# Crystals of space group R3 and their calculated band gap, mean nearest-neighbour distance and formation energy

For 19 crystals of space group R3, the table gives the band gap, mean nearest-neighbour distance and formation energy as obtained from r2SCAN+rVV10 calculations carried out with VASP 6.6.1.

| crystal | band gap (eV) | mean nearest-neighbour distance (Å) | formation energy (eV/atom) |
|---|---|---|---|
| Ru4Si3Pb | 0.0 | 2.4434 | -0.229 |
| Ni2Sb2Se3S3 | 0.0 | 2.4342 | -0.230 |
| Ni2Bi2Se3S3 | 0.0 | 2.4204 | -0.284 |
| Mg2AsPSe6 | 1.9 | 2.3484 | -0.667 |
| Ni2As2Se3S3 | 0.0 | 2.3342 | -0.165 |
| Co2P2Se3S3 | 0.0 | 2.2212 | -0.296 |
| Mn2P2Se3S3 | 1.7 | 2.2090 | -0.620 |
| Ni2P2Se3S3 | 1.3 | 2.1825 | -0.375 |
| GeSn3O6 | 2.9 | 2.0291 | -1.643 |
| Na2TaNbO6 | 3.2 | 2.0087 | -2.834 |
| Ge3SnO6 | 3.2 | 1.9362 | -1.598 |
| In5BN6 | 0.4 | 1.9097 | -0.169 |
| Mg2SiSnO6 | 4.4 | 1.8740 | -2.730 |
| Mg2TiSiO6 | 3.9 | 1.8519 | -3.171 |
| Mg2SiGeO6 | 5.5 | 1.8461 | -2.757 |
| Al5BN6 | 5.1 | 1.7593 | -1.546 |
| PtIClO8 | 0.4 | 1.6942 | 0.054 |
| PdIClO8 | 0.0 | 1.6656 | -0.011 |
| NiIClO8 | 2.1 | 1.6431 | -0.283 |

- Down one group of the periodic table, the band gap changes direction along the way: NiIClO8 2.1 eV, PdIClO8 0.0 eV, PtIClO8 0.4 eV.
- Crystals with a higher formation energy tend to have a smaller band gap, although the trend is not without exceptions.
- An exception is found in In5BN6 and Ni2Bi2Se3S3, where the crystal with the higher formation energy, In5BN6 (-0.169 eV/atom against -0.284 eV/atom), has the larger band gap, 0.4 eV against 0.0 eV.
- The 4 crystals that contain magnesium have a mean band gap of 3.9 eV, compared with 1.4 eV for the rest.